The table lists the Poisson's ratio, elastic constant C44 and longitudinal speed of sound of 14 crystals that contain silicon, calculated with PET-MAD-S 1.6 in UPET.

```
crystal	Poisson's ratio	C44 (GPa)	longitudinal speed of sound (km/s)
SiGe (I-4m2)	0.24	59	6.0
Si7Ge2Sn7 (P3m1)	0.29	23	4.6
SrCdSi (P-6m2)	0.22	24	4.3
TiSiC2 (P-4m2)	0.31	87	9.2
TiTaSi2 (R-3m)	0.33	113	5.4
ZnSiO3 (R3c)	0.25	128	9.0
SiGe7 (P-43m)	0.25	49	4.9
Si7Sn (P-43m)	0.25	58	6.9
Cd2SiGeO6 (R3)	0.34	40	6.5
VInSi2O8 (I-4m2)	0.33	64	8.3
Mo2SiC (R-3m)	0.34	123	6.3
Si4GeC (P3m1)	0.25	59	7.7
NaCdSi (P4/nmm)	0.26	18	3.3
ZnSiBi2 (P3m1)	0.31	17	3.1
```

The elastic constant C44 ranges from 17 GPa for ZnSiBi2 to 128 GPa for ZnSiO3. As a rule, the elastic constant C44 is higher where the longitudinal speed of sound is higher. The tendency does not hold for Si7Sn and TiTaSi2. Although Si7Sn has a higher longitudinal speed of sound (6.9 km/s against 5.4 km/s), its elastic constant C44 is lower than that of TiTaSi2 (58 GPa against 113 GPa). Crystals that contain cadmium, 3 in this table, reach a mean elastic constant C44 of 27 GPa, while the others average 71 GPa.